## Crystals of space group P3m1: band gap, lattice parameter a and formation energy

Here you will find 11 crystals of space group P3m1, each with its band gap, lattice parameter a and formation energy as calculated in SIESTA 5.4.2 at the PBE+D3(BJ) level.

```
crystal	band gap (eV)	a (Å)	formation energy (eV/atom)
AlGa3In2P6	0.894	3.979	-0.3244
ZnS	2.384	3.827	-0.8691
MgSiN2	1.455	3.094	-1.0484
Al2SeS	1.294	3.649	-0.8182
MgGeN2	0.000	3.240	-0.5576
Cd2TeSe	0.345	4.449	-0.3408
GaInSb2	0.000	4.489	-0.0509
AlGa3In2Sb6	0.000	4.459	-0.0707
MgSnN2	0.000	3.455	-0.4383
Cd2TeS	0.000	4.345	-0.4513
Al2PN	0.000	3.463	-0.7545
```

The formation energy mostly rises along with the lattice parameter a. ZnS and MgGeN2 go against this: ZnS has a lattice parameter a of 3.827 Å and MgGeN2 one of 3.240 Å, but the formation energy is -0.8691 eV/atom for ZnS and -0.5576 eV/atom for MgGeN2, so that of ZnS is lower. In the series MgSiN2 -1.0484 eV/atom, MgGeN2 -0.5576 eV/atom, MgSnN2 -0.4383 eV/atom, only one element changes, moving down its group, and the formation energy goes up at every step.